### A table of crystals of three elements with their formation energy, Debye temperature and longitudinal speed of sound

The following table gives the calculated formation energy, Debye temperature and longitudinal speed of sound for each of 9 crystals of three elements. All values were obtained with PET-OMat-S in UPET.

| crystal | formation energy (eV/atom) | elastic Debye temperature (K) | longitudinal speed of sound (km/s) |
|---|---|---|---|
| ZrTi2N3 (Cmmm) | −1.735 | 724.06 | 8.49 |
| Zr2HfN3 (P6_3/mmc) | −1.772 | 561.13 | 6.75 |
| HfNbN2 (P-3m1) | −1.414 | 549.63 | 6.67 |
| Hf3V2N5 (Immm) | −1.474 | 506.33 | 6.07 |
| Ti2Nb4C3 (P-3m1) | −0.554 | 422.40 | 6.26 |
| Ti3Al2Mo (P-3m1) | −0.358 | 417.89 | 6.30 |
| Si7Ge3Sn4 (Imm2) | 0.119 | 333.23 | 5.09 |
| AlBiS3 (P2_1/m) | −0.674 | 258.31 | 3.95 |
| AgPdSn (I4/mmm) | −0.266 | 213.36 | 3.67 |

- Of the crystals in the table, Si7Ge3Sn4 has the highest formation energy, at 0.119 eV/atom, and Zr2HfN3 the lowest, at −1.772 eV/atom.
- In most cases, the crystals whose formation energy is higher are those whose Debye temperature is lower.
- One exception is Ti3Al2Mo. Its formation energy of −0.358 eV/atom exceeds the −0.674 eV/atom of AlBiS3, while its Debye temperature, at 417.89 K, is higher than that of AlBiS3, at 258.31 K.
- Averaged over the 4 crystals that contain nitrogen, the formation energy is −1.599 eV/atom. For the remaining crystals the mean is −0.347 eV/atom.